The following table collects calculated values of the surface energy and band gap for 10 films that contain scandium. Each value was obtained with PBE, as implemented in Quantum ESPRESSO.

| crystal | crystal structure | film | surface energy (J/m²) | band gap (eV) |
|---|---|---|---|---|
| Sc5AlN6(100) | C2/m | 14.1 Å | 2.588 | 0.2 |
| Sc3InN4(010) | C2/m | 4.9 Å | 2.532 | 0.0 |
| YScInN3(100) | Imm2 | 5.0 Å | 2.209 | 0.0 |
| ScInN2(010) | C2/m | 8.2 Å | 2.021 | 0.0 |
| ScNbSi2(010) | Pmn2_1 | 6.9 Å | 1.793 | 0.0 |
| Sc2Pt(001) | Pnma | 16.5 Å | 1.251 | 0.0 |
| MgScGaO4(11-20) | R3m | 8.3 Å | 1.135 | 3.1 |
| ScInO3(10-10) | P6_3/mmc | 6.0 Å | 0.942 | 1.5 |
| ScSb(001) | rock salt | 5.9 Å | 0.508 | 0.0 |
| ScBN2(001) | C2/m | 9.9 Å | 0.454 | 0.0 |

- The surface energy ranges from 0.454 J/m² for ScBN2(001) to 2.588 J/m² for Sc5AlN6(100).
- Knowing the band gap of a crystal in this table says little about its surface energy.
- The mean surface energy is 1.961 J/m² for the 5 crystals that contain nitrogen. It is 1.126 J/m² for all other crystals in the table.